### Calculated formation energy and transverse speed of sound of crystals of space group Amm2

The table lists the formation energy and transverse speed of sound of 15 crystals of space group Amm2, calculated with SevenNet-l3i5 in SevenNet.

| crystal | formation energy (eV/atom) | transverse speed of sound (km/s) |
|---|---|---|
| B4BiP3 | 0.0142 | 4.3 |
| Sr2ScTaO6 | -3.1396 | 3.3 |
| Al10GaInAs12 | -0.4662 | 2.8 |
| MnFeNi9Pt | -0.0769 | 2.7 |
| Co5Ir | 0.0091 | 2.7 |
| TiCoSi4 | -0.3798 | 2.7 |
| TiTaAl4 | -0.3855 | 2.6 |
| Cr3Rh5 | -0.1434 | 2.4 |
| Hf2Co4Si3Ge | -0.7127 | 2.4 |
| Co3Cu3Sn2 | 0.0428 | 1.8 |
| Y3BiSe2O4 | -2.5184 | 1.7 |
| Ni4CuAuSn2 | -0.1182 | 1.7 |
| GdY5 | 0.0019 | 1.7 |
| K4Ag2SbAs | -0.4275 | 1.5 |
| Cu4AgAu3Sn4 | -0.0605 | 1.3 |

No consistent relation between the transverse speed of sound and the formation energy is apparent here.